# Table of cohesive energies for crystals of two elements

Below you'll find 12 crystals of two elements with their cohesive energies. These are calculated values. The method was AFQMC, run in the unnamed plane-wave code. I took structures that had already been relaxed with r2SCAN+D3(BJ). Mean atomic mass needs no calculation here. The formula alone gives it.

<table>
<tr><th>crystal</th><th>structure</th><th>mean atomic mass (u)</th><th>cohesive energy (eV/atom)</th></tr>
<tr><td>InSe</td><td>R3m</td><td>96.90</td><td>3.257</td></tr>
<tr><td>InS</td><td>R3m</td><td>73.44</td><td>3.503</td></tr>
<tr><td>SiSe2</td><td>CdI2 type</td><td>62.01</td><td>3.725</td></tr>
<tr><td>GeS2</td><td>P4_2/nmc</td><td>45.58</td><td>3.737</td></tr>
<tr><td>GeO2</td><td>CdI2 type</td><td>34.88</td><td>4.869</td></tr>
<tr><td>SiS2</td><td>CdI2 type</td><td>30.74</td><td>4.262</td></tr>
<tr><td>SiS2</td><td>Ibam</td><td>30.74</td><td>4.369</td></tr>
<tr><td>SiS2</td><td>P4_2/nmc</td><td>30.74</td><td>4.308</td></tr>
<tr><td>CS2</td><td>rutile</td><td>25.38</td><td>4.172</td></tr>
<tr><td>SO2</td><td>Aea2</td><td>21.35</td><td>3.904</td></tr>
<tr><td>SiO2</td><td>CdI2 type</td><td>20.03</td><td>6.157</td></tr>
<tr><td>CO2</td><td>rutile</td><td>14.67</td><td>5.695</td></tr>
</table>

SiO2 has the highest cohesive energy in the table, at 6.157 eV/atom. InSe has the lowest, at 3.257 eV/atom. Crystals with a higher mean atomic mass mostly have a lower cohesive energy. It is a tendency, not a strict rule. Against this, GeO2 has a higher mean atomic mass than SO2 (34.88 u against 21.35 u). Its cohesive energy, 4.869 eV/atom, is higher than that of SO2, 3.904 eV/atom.